This brief covers 14 crystals that contain platinum. The longitudinal speed of sound, elastic constant C12, elastic constant C13 and shear modulus in the table come from my PET-MAD-S 1.6 calculations in UPET 0.3.1.

```
crystal              longitudinal speed of sound (km/s)  C12 (GPa)  C13 (GPa)  shear modulus (GPa)
GaPt6SiGe (P-6)                                   3.717      198.2      156.0                31.90
Al5PtW2 (P4/mmm)                                  5.411      163.6      101.7                81.63
PtRhIr2 (P4mm)                                    4.791      133.3      174.6               145.05
AlCu2Pt (P-3m1)                                   4.707      111.1       95.0                66.24
Cu2PtRh (P4mm)                                    4.742      110.0      157.1                84.94
SrCaPt10 (P6/mmm)                                 4.131      103.2      122.5                75.10
Al2CuPt (P3m1)                                    4.600       85.5       93.2                49.06
InHgPt (P3m1)                                     2.967       82.6       85.5                13.82
Al5Pt (I4/mcm)                                    5.988       61.6       70.8                61.22
Sr2CdPt (R3m)                                     3.026       47.6       17.7                11.74
PtSn3S8 (R-3m)                                    4.207       26.0       23.9                29.24
Rb4TiPtF12 (P-3m1)                                3.354       20.1       20.5                16.21
Sr2LiPt (R3m)                                     2.876       19.1       10.7                11.87
PtPb3TeSe3 (P4/mmm)                               3.128       14.5       13.6                26.02
```

Where the longitudinal speed of sound is higher, the shear modulus is usually higher too. I note an exception in Al5Pt and Cu2PtRh. The longitudinal speed of sound is 5.988 km/s for Al5Pt and 4.742 km/s for Cu2PtRh, and the shear modulus is 61.22 GPa and 84.94 GPa, so the shear modulus of Al5Pt is lower.

I find another exception in Al2CuPt and SrCaPt10: Al2CuPt has the higher longitudinal speed of sound of the two (4.600 km/s versus 4.131 km/s) and still shows a lower shear modulus (49.06 GPa versus 75.10 GPa). For shear modulus, the range runs from 11.74 GPa for Sr2CdPt up to 145.05 GPa for PtRhIr2.